Calculated ionisation energy, band gap, mean nearest-neighbour distance and surface energy for films that contain cadmium

The table lists 12 films that contain cadmium with their ionisation energy, band gap, mean nearest-neighbour distance and surface energy. I calculated all values with LDA in SIESTA 5.4.2.

```
crystal	crystal structure	film	ionisation energy (eV)	band gap (eV)	mean nearest-neighbour distance (Å)	surface energy (J/m²)
MgCdTe2(11-20)	P3m1	4.6 Å	5.959	2.781	2.7313	0.36
Zn2CdHg3Te6(010)	Cm	20.1 Å	5.077	0.822	2.6792	0.34
Cd2TeSe(11-20)	P3m1	4.4 Å	5.909	2.373	2.6116	0.34
CdSe(110)	zinc blende	4.3 Å	5.981	2.026	2.5617	0.42
CdSnAs2(11-20)	R-3m	4.0 Å	5.109	1.002	2.5235	0.61
CdHgSeS(11-20)	P3m1	8.5 Å	5.867	1.434	2.5067	0.39
MgCdTeS(11-20)	R3m	8.6 Å	5.858	1.917	2.5061	0.43
CdS(110)	zinc blende	14.4 Å	6.039	1.556	2.4725	0.60
CdHgS2(11-20)	R3m	8.3 Å	5.829	1.320	2.4593	0.50
Cd3Br4F2(100)	I4/mmm	11.9 Å	6.896	1.790	2.3786	0.26
SrCdF4(11-20)	R-3m	4.0 Å	7.231	4.544	2.2469	0.67
Cd2SnO4(010)	Pbam	5.0 Å	5.950	0.918	2.0886	1.34
```

I see a tendency for a higher ionisation energy to go with a larger band gap. It is not without exceptions. Compare CdS(110) with Cd2TeSe(11-20): CdS(110) has the higher ionisation energy (6.039 eV versus 5.909 eV), but a band gap (1.556 eV) that is smaller than that of Cd2TeSe(11-20) (2.373 eV).